### Layer spacing and energy above the bulk computed for sheets that contain chlorine

Calculations with MACE-MPA-0+D3(BJ) in MACE yielded the layer spacing and energy above the bulk of 10 sheets that contain chlorine, which are listed below.

| crystal | form | layer spacing (Å) | energy above the bulk (J/m²) |
|---|---|---|---|
| HfNCl | 2 layers | 9.20 | 0.376 |
| Zn2GeP2Cl2 | 2 layers | 5.39 | 0.371 |
| Ti2BrN2Cl | 2 layers | 8.09 | 0.330 |
| TiRhCl6 | 2 layers | 5.99 | 0.311 |
| ZrTiN2Cl2 | 2 layers | 8.08 | 0.304 |
| NaNbCl6 | 2 layers | 9.48 | 0.268 |
| MnZnPCl | 3 layers | 6.51 | 0.258 |
| BeCl2 | 3 layers | 6.07 | 0.242 |
| CdCl2 | 4 layers | 5.78 | 0.210 |
| TiZnCl2O2 | 2 layers | 8.32 | 0.189 |

The energy above the bulk and the layer spacing appear to be unrelated in this table.